Calculated band gaps of crystals of space group P3m1

Using FLEUR at the LDA level, the band gaps were worked out for 7 crystals of space group P3m1, as the table shows. Before these calculations, the crystal structures had been relaxed with PBE. The mean atomic mass in the table was not a result of the calculations. It followed directly from the chemical formula.

| crystal | mean atomic mass (u) | band gap (eV) |
|---|---|---|
| AlBPN | 21 | 1.258 |
| ZnBeO2 | 27 | 2.117 |
| AlIn2BN4 | 40 | 0.613 |
| AlGa2As3 | 65 | 0.315 |
| In2AsP | 84 | 0.000 |
| MgCd2TeSe2 | 89 | 0.430 |
| Zn5HgTe4Se2 | 100 | 0.000 |

The mean atomic mass and the band gap tended to move in opposite directions in this table. One exception was ZnBeO2 compared with AlBPN. Its mean atomic mass was higher, at 27 u versus 21 u, but its band gap, at 2.117 eV, was larger than the 1.258 eV of AlBPN.